### Crystals of four elements: calculated effective hole mass, minimum direct gap and effective electron mass

For 12 crystals of four elements, we calculated the effective hole mass, minimum direct gap and effective electron mass with rSCAN, using VASP. The results are collected in the table below. Prior to these calculations, the structures were relaxed with LDA. The mean atomic mass needs no calculation, since it follows from the chemical formula alone.

<table>
<tr><th>crystal</th><th>structure</th><th>hole mass (mₑ)</th><th>mean atomic mass (u)</th><th>minimum direct gap (eV)</th><th>electron mass (mₑ)</th></tr>
<tr><td>Sr4SiIBr3</td><td>P-43m</td><td>0.5</td><td>82.80</td><td>0.5</td><td>0.184</td></tr>
<tr><td>Ge2SnTe2Se</td><td>P3m1</td><td>0.1</td><td>99.69</td><td>0.3</td><td>0.197</td></tr>
<tr><td>MgZn3HgS5</td><td>R3m</td><td>0.6</td><td>58.13</td><td>1.6</td><td>0.204</td></tr>
<tr><td>MgZn3CdS5</td><td>R3m</td><td>0.6</td><td>49.32</td><td>2.3</td><td>0.210</td></tr>
<tr><td>Li5InTeN2</td><td>P4/mmm</td><td>0.7</td><td>33.90</td><td>1.3</td><td>0.239</td></tr>
<tr><td>ZnCu2SiS4</td><td>I-42m</td><td>0.6</td><td>43.60</td><td>1.8</td><td>0.252</td></tr>
<tr><td>Li5AlTeN2</td><td>P4/mmm</td><td>0.6</td><td>24.14</td><td>0.8</td><td>0.271</td></tr>
<tr><td>Mg2SiGeN4</td><td>Pc</td><td>1.6</td><td>25.67</td><td>4.4</td><td>0.318</td></tr>
<tr><td>Y2Al3GaN6</td><td>P3m1</td><td>0.6</td><td>34.38</td><td>1.7</td><td>0.448</td></tr>
<tr><td>Sc2Al3GaN6</td><td>P3m1</td><td>0.7</td><td>27.05</td><td>2.3</td><td>0.518</td></tr>
<tr><td>La2ScAlO6</td><td>P4/mmm</td><td>0.8</td><td>44.58</td><td>3.4</td><td>0.580</td></tr>
<tr><td>La2SnPbO6</td><td>R3</td><td>2.0</td><td>69.97</td><td>3.2</td><td>1.657</td></tr>
</table>

A larger effective hole mass is mostly accompanied by a larger effective electron mass in this set, though not in every case. An example that departs from the trend is Li5InTeN2. Its effective hole mass of 0.7 mₑ lies above the 0.6 mₑ of Y2Al3GaN6, yet its effective electron mass is smaller: 0.239 mₑ against 0.448 mₑ.